For 15 films that contain molybdenum I calculated the density of states near the Fermi level and mean nearest-neighbour distance with r2SCAN, using VASP. The results are in the table.

```
crystal	crystal structure	film	DOS within 0.2 eV of the Fermi level (states/eV per atom)	mean nearest-neighbour distance (Å)
Ti2VMoN2(100)	Imm2	8.0 Å	0.81	1.979
VMoN2(10-10)	P-3m1	9.6 Å	0.48	2.033
TiMoN2(10-10)	P-3m1	4.9 Å	0.50	2.037
WMoC(100)	Pca2_1	6.0 Å	0.62	2.069
WMoN(100)	I-4m2	8.5 Å	0.44	2.090
WMoN2(11-20)	P-6m2	8.5 Å	0.42	2.114
RuMoSi(110)	half-Heusler	8.1 Å	0.62	2.422
TaWMoSi6(100)	Fmm2	4.6 Å	0.55	2.531
AlWMo(100)	I4mm	6.5 Å	0.62	2.546
NbMo3(0001)	R-3m	5.5 Å	1.01	2.547
MoAs2(100)	C2/m	11.8 Å	0.53	2.556
WMo2(0001)	CdI2 type	13.6 Å	0.79	2.635
Nb2Mo3(110)	I4/mmm	9.0 Å	0.72	2.675
WMo(010)	Cmme	6.7 Å	0.85	2.677
Al5Mo(10-10)	P6_322	12.7 Å	0.31	2.680
```

There was no clear trend between the mean nearest-neighbour distance and the density of states near the Fermi level in this set. TaWMoSi6(100) and NbMo3(0001) had nearly the same mean nearest-neighbour distance (2.531 Å and 2.547 Å) but clearly different density of states near the Fermi level: 0.55 states/eV per atom against 1.01 states/eV per atom. The lowest density of states near the Fermi level belonged to Al5Mo(10-10) (0.31 states/eV per atom) and the highest density of states near the Fermi level to NbMo3(0001) (1.01 states/eV per atom).